### Longitudinal speed of sound, bulk modulus and lattice parameter a of crystals of space group Pm-3m that contain sulfur

This table contains calculated values of longitudinal speed of sound, bulk modulus and lattice parameter a for 11 crystals of space group Pm-3m that contain sulfur. The calculations used SevenNet-0 and were carried out in SevenNet.

```
crystal,longitudinal speed of sound (km/s),bulk modulus (GPa),a (Å)
Pb4Se3S,3.01,44.02,6.1677
Pb4SeS3,3.23,48.41,6.0622
Ba3SiS,3.27,23.35,5.8821
Lu3PbS4,3.33,70.59,5.5636
SnPb3S4,3.42,49.99,5.9644
Lu3InS4,3.66,79.12,5.4712
Sn3PbS4,3.77,53.19,5.8847
LaLu3S4,4.20,98.95,5.5164
Ca3SnS,4.99,46.08,5.2951
Ca3ZnS4,5.99,64.28,5.5982
Mg3ZnS4,6.19,72.37,5.1993
```

Of all entries, Mg3ZnS4 has the highest longitudinal speed of sound, 6.19 km/s, and Pb4Se3S the lowest, 3.01 km/s. In general, where the lattice parameter a is larger, the longitudinal speed of sound is lower. Sn3PbS4 and Lu3PbS4 deviate from this tendency. Sn3PbS4 has the larger lattice parameter a of the two (5.8847 Å against 5.5636 Å), yet its longitudinal speed of sound is higher than that of Lu3PbS4 (3.77 km/s against 3.33 km/s). Lu3PbS4 and Ca3ZnS4 have nearly the same lattice parameter a (5.5636 Å and 5.5982 Å) but clearly different longitudinal speeds of sound (3.33 km/s and 5.99 km/s). Splitting the table into the 5 crystals that contain lead and the remainder gives mean longitudinal speeds of sound of 3.35 km/s and 4.72 km/s, respectively.